This table contains maximum zone-centre phonon frequency without LO shift, bulk modulus and minimum optical phonon frequency of 11 crystals of space group Pmm2, computed at the PET-OMat-S level with UPET.

```
crystal,"max. phonon at Γ, no LO shift (cm⁻¹)",bulk modulus (GPa),min. optical phonon at Γ (cm⁻¹)
Al3Ga3As2P4,444.0,73,60
Cu3SbP,339.8,77,65
CuPd5Sn2,197.6,144,65
InCu6Bi,211.3,90,67
Sr2Mn2SiGe,306.3,37,79
Li3Al2Pd3,455.2,91,83
MnCoNi3Pt3,245.5,173,85
Cu2AgIr,222.9,151,86
VRe3P4,470.6,225,89
TiNbAl2Rh4,354.4,175,97
Ta3VP4,415.3,190,115
```

At the top of the range in minimum optical phonon frequency stands Ta3VP4 with 115 cm⁻¹. At the bottom stands Al3Ga3As2P4 with 60 cm⁻¹. In general, the bulk modulus is higher where the minimum optical phonon frequency is higher. An exception is seen for Sr2Mn2SiGe and CuPd5Sn2: Sr2Mn2SiGe has the higher minimum optical phonon frequency of the two (79 cm⁻¹ against 65 cm⁻¹), yet its bulk modulus is lower (37 GPa against 144 GPa). A mean minimum optical phonon frequency of 71 cm⁻¹ is found for the 4 crystals that contain copper. For the others, the mean is 87 cm⁻¹.